In a series of unnamed-code calculations with PBEsol, the degree of spin polarisation near the Fermi level and volume per atom were determined for 8 crystals of two elements, and the table summarizes the outcome.

| crystal | structure | degree of spin polarisation (%) | volume per atom (Å³) |
|---|---|---|---|
| CoRu | R-3m | 9.9 | 11.93 |
| Fe5Ni | Cmmm | 14.1 | 10.83 |
| FeCo3 | P-6m2 | 30.6 | 10.51 |
| Fe7Co | Cmmm | 31.7 | 10.94 |
| AlNi3 | P6_3/mmc | 41.6 | 10.92 |
| Mn3Ge | P6_3/mmc | 52.3 | 11.49 |
| MnCo2 | cubic Laves | 55.4 | 11.63 |
| Fe2O3 | R-3c | 99.0 | 8.40 |

In the present set, the volume per atom varies without any clear dependence on the degree of spin polarisation near the Fermi level. Of all the crystals listed, Fe2O3 shows the highest degree of spin polarisation near the Fermi level (99.0 %) and CoRu the lowest (9.9 %).